# Crystals that contain nitrogen compared by minimum direct gap and effective electron mass

We calculate the minimum direct gap and effective electron mass of 13 crystals that contain nitrogen. We use LDA and run the calculations in GPAW 26.7.0. The table below shows the results. We take the structures as relaxed with PBEsol. The mean atomic mass is not a calculated result. It follows from the formula alone.

| crystal | structure | minimum direct gap (eV) | electron mass (mₑ) | mean atomic mass (u) |
|---|---|---|---|---|
| LiCNO | R3m | 4.7 | 0.691 | 12.2 |
| AlBN2 | Pmc2_1 | 4.6 | 0.700 | 16.5 |
| NaCNO | R3m | 4.4 | 0.649 | 16.3 |
| HfSi5N8 | I-4 | 3.4 | 0.847 | 30.8 |
| Ga3AlN4 | Amm2 | 2.4 | 0.207 | 36.5 |
| Al2Ga3InN6 | P31m | 2.2 | 0.214 | 38.5 |
| Ge3N4 | I-43d | 2.0 | 0.221 | 39.1 |
| MgMoN2 | P6_3/mmc | 1.6 | 0.603 | 37.1 |
| AgCNO | R3m | 1.6 | 0.711 | 37.5 |
| InAlN2 | Pmc2_1 | 1.4 | 0.183 | 42.5 |
| Ga5In3N8 | Pm | 0.9 | 0.106 | 50.3 |
| Si2PbN4 | Pm | 0.8 | 0.340 | 45.6 |
| TaNbN2 | Imm2 | 0.6 | 0.457 | 75.5 |

Crystals with a higher mean atomic mass mostly have a smaller minimum direct gap. MgMoN2 has a mean atomic mass of 37.1 u and a minimum direct gap of 1.6 eV. Al2Ga3InN6 has a higher mean atomic mass, 38.5 u. Its minimum direct gap, 2.2 eV, is nonetheless larger. This pair goes against the trend. The minimum direct gap ranges from 0.6 eV for TaNbN2 to 4.7 eV for LiCNO. These results say nothing about whether each crystal can be made. Some of the crystals exist only on paper.